The table below lists the surface energy and electron affinity of 16 films that contain boron, calculated with PBEsol in VASP 6.6.1.

| crystal | crystal structure | film | surface energy (J/m²) | electron affinity (eV) |
|---|---|---|---|---|
| Mg3BN3(110) | P4/mmm | 6.5 Å | 0.81 | 3.4 |
| Al2GaBSb2As2(010) | Cm | 4.0 Å | 0.55 | 4.0 |
| LaBO3(010) | Pnma | 5.1 Å | 1.28 | 2.7 |
| AlB2N3(11-20) | P3m1 | 6.9 Å | 1.45 | 3.3 |
| GaBAs2(11-20) | R3m | 3.7 Å | 0.50 | 4.1 |
| AlGaBSb3(11-20) | P3m1 | 4.1 Å | 0.45 | 3.9 |
| InBP2(11-20) | R3m | 7.3 Å | 0.24 | 4.5 |
| BP(10-10) | wurtzite | 13.8 Å | 1.67 | 4.5 |
| LiGeBO4(100) | I-4 | 9.0 Å | 1.53 | 3.8 |
| Al2GaB3N6(10-10) | P31m | 8.6 Å | 1.02 | 2.5 |
| LiBO2(010) | P2_1/c | 8.7 Å | 0.61 | 1.2 |
| B2PN(11-20) | R3m | 8.7 Å | 0.61 | 4.7 |
| AlGaB2N4(11-20) | P3m1 | 5.7 Å | 0.61 | 3.1 |
| Al2BAs3(010) | Imm2 | 11.4 Å | 1.02 | 4.1 |
| BN(10-10) | wurtzite | 4.4 Å | 0.25 | 1.2 |
| BAs(110) | zinc blende | 8.5 Å | 1.70 | 4.8 |

The electron affinity did not follow the surface energy in any clear way here.